# Results for crystals that contain tin: mean nearest-neighbour distance and density of states at the Fermi level

Values of mean nearest-neighbour distance and density of states at the Fermi level were calculated for 13 crystals that contain tin using PBE+D3(BJ) in VASP 6.6.1 and are tabulated here.

| crystal | structure | mean nearest-neighbour distance (Å) | DOS at the Fermi level (states/eV per atom) |
|---|---|---|---|
| TiSnSe2S2 | P3m1 | 2.5751 | 0.57 |
| ReSnSe2S2 | P3m1 | 2.5453 | 0.49 |
| TaSnSe2S2 | P3m1 | 2.5833 | 0.49 |
| PtSnTe4 | C2/m | 2.7715 | 0.42 |
| BaSnTeO2 | P4/mmm | 2.5335 | 0.34 |
| MoSnTeSe3 | P3m1 | 2.7474 | 0.30 |
| ZnSnN2 | P-6m2 | 1.9942 | 0.29 |
| WSnSe2S2 | P3m1 | 2.5519 | 0.24 |
| BaSnSeO2 | P4/mmm | 2.4330 | 0.20 |
| TiSnSe4 | P-3m1 | 2.6733 | 0.19 |
| GeSnSe4 | P-3m1 | 2.6590 | 0.17 |
| BaSnSO2 | P4/mmm | 2.3803 | 0.14 |
| PtSnSe4 | C2/m | 2.5638 | 0.11 |

- The mean nearest-neighbour distance and the density of states at the Fermi level show no clear relation in this table.
- The density of states at the Fermi level increases monotonically along the group series BaSnSO2 0.14 states/eV per atom, BaSnSeO2 0.20 states/eV per atom, BaSnTeO2 0.34 states/eV per atom.
- Of the crystals in the table, TiSnSe2S2 has the highest density of states at the Fermi level, at 0.57 states/eV per atom, and PtSnSe4 has the lowest density of states at the Fermi level, at 0.11 states/eV per atom.
- Crystals that contain sulfur, 5 in total, average 0.39 states/eV per atom in density of states at the Fermi level, compared with 0.25 states/eV per atom for the remaining ones.